# Computed maximum atomic spin moment and band gap for films with (001) faces

Calculations with HSE06 in VASP give the maximum atomic spin moment and band gap of 11 films with (001) faces, collected in the table. Before the calculations, each crystal structure was relaxed with PBEsol.

\begin{tabular}{lrrrr}
\hline
crystal & crystal structure & film & max. spin moment of an atom (μB) & band gap (eV) \\
\hline
MnTe2(001) & Pa-3 & 6.3 Å & 4.0 & 0.0 \\
GdYS2(001) & – & 11 Å, Gd at the surface & 6.9 & 0.0 \\
GdP(001) & – & 8 Å, Gd at the surface & 6.9 & 0.0 \\
La2GdP3(001) & – & 8 Å, La at the surface & 6.9 & 0.0 \\
GdZr2P3(001) & – & 8 Å, Zr at the surface & 6.9 & 0.0 \\
YMnS2(001) & – & 11 Å, Mn at the surface & 4.4 & 0.0 \\
RbFeS2(001) & C2/c & 4.8 Å & 2.8 & 0.7 \\
CrF2(001) & P2\_1/c & 11.8 Å & 3.8 & 1.4 \\
SrNiO2(001) & Cmcm & 7.4 Å & 1.6 & 2.6 \\
NiWO4(001) & P2/c & 4.9 Å & 1.7 & 3.8 \\
MnWO4(001) & P2/c & 5.0 Å & 4.5 & 4.1 \\
\hline
\end{tabular}

In most cases, the band gap is smaller where the maximum atomic spin moment is larger. The trend does not hold for MnWO4(001) and RbFeS2(001). Although the maximum atomic spin moment of MnWO4(001) is larger (4.5 μB versus 2.8 μB), its band gap, 4.1 eV, is larger than that of RbFeS2(001), 0.7 eV. The 4 crystals that contain gadolinium have a mean maximum atomic spin moment of 6.9 μB, the others one of 3.3 μB.